For 14 crystals of space group Pm, band gaps were calculated with LDA in GPAW. The table sums up what came out. We did not relax the structures in this step. That had already been done with r2SCAN+rVV10. Unlike the other columns, mean atomic mass follows from the chemical formula alone.

| crystal | band gap (eV) | mean atomic mass (u) |
|---|---|---|
| Ta3WTe7Se | 0.0 | 141.57 |
| W2Mo2Te7Se | 0.0 | 127.65 |
| Pb8Te3Se4S | 0.2 | 149.27 |
| Ge2Sn2Te3Se | 0.3 | 105.56 |
| Pb4TeSe2S | 0.3 | 143.30 |
| Sn4TeSeS2 | 0.4 | 93.19 |
| CdSn5S6 | 0.5 | 74.86 |
| Ge8Te3Se4S | 0.6 | 81.99 |
| Ge4TeSe2S | 0.7 | 76.02 |
| Ge4TeSeS2 | 0.7 | 70.15 |
| Mo4TeSe3S4 | 0.7 | 73.05 |
| Ge2Sn2Se3S | 0.8 | 81.46 |
| WMo3Te4Se3S | 0.8 | 104.26 |
| B2PN | 1.5 | 16.65 |

Crystals that contain tellurium (11 of them) average 0.4 eV in band gap, compared with 0.9 eV for the remainder. In most cases a larger band gap goes along with a lower mean atomic mass. The trend breaks for WMo3Te4Se3S and CdSn5S6. With 0.8 eV against 0.5 eV, the band gap of WMo3Te4Se3S is larger, while its mean atomic mass of 104.26 u is higher than the 74.86 u of CdSn5S6.